## Table of electron affinity and minimum direct gap for films that contain magnesium

The electron affinity and minimum direct gap given here for 10 films that contain magnesium were calculated, with r2SCAN+D3(BJ)-ATM as the method and the unnamed code as the code.

```
crystal	crystal structure	film	electron affinity (eV)	minimum direct gap (eV)
MgSnO3(11-20)	R-3	10.7 Å	5.070	2.0
MgZnO2(11-20)	R-3m	4.5 Å	4.054	0.6
MgZn2O3(11-20)	P3m1	8.2 Å	3.595	2.2
Mg2ZnCd2S5(100)	Imm2	4.0 Å	3.345	3.0
MgGeN2(100)	Pna2_1	8.3 Å	3.275	1.8
Mg4Zn3O7(001)	C2/m	13.4 Å	3.251	2.9
Mg3Cd2O5(010)	Immm	8.9 Å	3.001	2.3
MgH2(100)	rutile	11.2 Å	2.450	4.2
Mg3Zn2O5(110)	I4/mmm	6.4 Å	2.315	3.3
Li2MgZrO4(100)	I-4m2	10.5 Å	1.844	3.6
```

In most cases, the crystal with the larger minimum direct gap has the smaller electron affinity. Against the tendency, the electron affinity of MgZn2O3(11-20) is larger than that of MgGeN2(100) (3.595 eV against 3.275 eV), even though MgZn2O3(11-20) has the larger minimum direct gap (2.2 eV against 1.8 eV).

A further exception is Mg2ZnCd2S5(100) compared with Mg3Cd2O5(010). The minimum direct gap of Mg2ZnCd2S5(100) is larger (3.0 eV versus 2.3 eV), while its electron affinity is larger (3.345 eV versus 3.001 eV). The electron affinity ranges from 1.844 eV for Li2MgZrO4(100) to 5.070 eV for MgSnO3(11-20).